Calculations with PBE, performed in GPAW, provide the band gap and formation energy of the 7 crystals of space group P2_1/c that contain tellurium shown below.

```
crystal   band gap (eV)  formation energy (eV/atom)
Ag2Te              0.00                     -0.0575
PdTeSe             0.00                     -0.2475
FeTeS              0.00                     -0.0980
MgBeTe4            0.53                     -0.2729
BaMgTe4            1.03                     -0.8181
CaMgTe4            1.41                     -0.7898
Na2ZnTe2           1.71                     -0.7361
```

Across the table, the band gap is usually smaller where the formation energy is higher. The tendency does not hold for Na2ZnTe2 and BaMgTe4: Na2ZnTe2 has the higher formation energy of the two, -0.7361 eV/atom against -0.8181 eV/atom, but its band gap, 1.71 eV, is larger than that of BaMgTe4, 1.03 eV.